Sheets that contain germanium: calculated band gap and mean nearest-neighbour distance

The table below lists the band gap and mean nearest-neighbour distance of 10 sheets that contain germanium, all calculated with PBEsol in Quantum ESPRESSO 7.5.

```
crystal   band gap (eV)  mean nearest-neighbour distance (Å)
HfGeO3            2.864                                 2.01
HgGeCl6           2.475                                 2.36
GePb3I8           2.239                                 3.12
CdGeI6            0.411                                 2.78
HgGeS2            0.203                                 2.47
HgGeTe2           0.000                                 2.70
Ta2GeO2           0.000                                 2.06
Ge4Se3S5          0.000                                 2.43
Ti2GeO2           0.000                                 1.97
GeSe2             0.000                                 2.55
```

Among all entries, the largest mean nearest-neighbour distance is found for GePb3I8 and the smallest mean nearest-neighbour distance for Ti2GeO2, with values of 3.12 Å and 1.97 Å respectively. No clear relation between the band gap and the mean nearest-neighbour distance is apparent in this table.